**Young's modulus, mean nearest-neighbour distance and elastic constant C11 of crystals of space group R3m that contain phosphorus**

Entries: 13 crystals of space group R3m that contain phosphorus. For each, Young's modulus, mean nearest-neighbour distance and elastic constant C11 as calculated with SevenNet-l3i5 (SevenNet).

```
crystal	Young's modulus (GPa)	mean nearest-neighbour distance (Å)	C11 (GPa)
In4AsP2N	72	2.439	95.97
In5SbAs3P	53	2.672	73.51
AlGaSbP	68	2.465	86.76
AlGa2In2P5	89	2.412	109.78
Al5SbAs3P	77	2.477	105.78
Al4SbAs2P	75	2.472	104.21
Al2Ga3As4P	81	2.447	111.11
AlGa4AsP4	96	2.387	130.85
Ga3In2P5	87	2.428	107.48
In4BiAsP2	51	2.651	66.43
Al3InP2N2	82	2.067	122.09
GaIn3Sb2P2	48	2.652	65.31
Ga5As2P3	90	2.399	121.34
```

The highest Young's modulus belongs to AlGa4AsP4 (96 GPa) and the lowest to GaIn3Sb2P2 (48 GPa). Where the elastic constant C11 is higher, the Young's modulus is mostly higher too. Counterexample: elastic constant C11 of Al2Ga3As4P is higher than that of Ga3In2P5 (111.11 GPa, 107.48 GPa), yet the Young's modulus of Al2Ga3As4P is lower (81 GPa, 87 GPa). Mean Young's modulus: 64 GPa for the 5 crystals that contain antimony, 81 GPa for the others.